This entry collects the formation energy and effective hole mass of 9 crystals of space group P3m1. All values come from PBEsol calculations run in SIESTA 5.4.2.

```
crystal    formation energy (eV/atom)  hole mass (mₑ)
Si3CO8                          -2.17            1.38
HgPbSe2                         -0.27            0.53
AlGaInP3                        -0.36            0.24
CaZn5O6                         -1.76            0.86
Al6As5P                         -0.47            0.25
MgCd5SeS5                       -0.80            0.42
ScAl2InN4                       -1.26            0.70
Zn2HgS3                         -0.56            0.33
CdPbTeS                         -0.32            0.40
```

There is a broad tendency for the effective hole mass to move opposite to the formation energy, so that a higher formation energy mostly comes with a smaller effective hole mass. Compare HgPbSe2 with Al6As5P. The former has the higher formation energy, -0.27 eV/atom against -0.47 eV/atom, but its effective hole mass is larger, 0.53 mₑ against 0.25 mₑ. No crystal here exceeds HgPbSe2 in formation energy, and none falls below Si3CO8, whose value of -2.17 eV/atom compares with -0.27 eV/atom for HgPbSe2.